Using PBE in the unnamed code, we computed the electron affinity, surface energy and ionisation energy of 10 films that contain germanium. The table summarizes what came out.

```
crystal            crystal structure    film  electron affinity (eV)  surface energy (J/m²)  ionisation energy (eV)
MgGeO3(0001)                     R-3  18.6 Å                    2.16                   0.89                     5.8
HfGeO4(100)                     Cmmm  16.5 Å                    6.78                   0.83                     7.7
CaMgGe(110)             half-Heusler   9.6 Å                    2.96                   0.69                     3.6
Si3Ge2SnC2(11-20)               P3m1   9.1 Å                    4.37                   0.68                     4.4
Mg4SiGe(101)                  P4/mmm  10.9 Å                    2.87                   0.57                     3.3
Li2GeO3(100)                  Cmc2_1   9.7 Å                    2.57                   0.54                     6.2
SiGeSn3C3(11-20)                 R3m   3.6 Å                    4.28                   0.44                     4.3
Cu2GeSe3(010)                     Cc  11.9 Å                    4.68                   0.33                     4.8
Sc2GeTe3Se(100)                 Imm2  14.5 Å                    4.24                   0.10                     4.8
Ge3C(11-20)                    P-6m2   9.1 Å                    4.32                  -0.19                     4.3
```

Comparing the surface energy column with the ionisation energy column, we find no clear pattern between the two.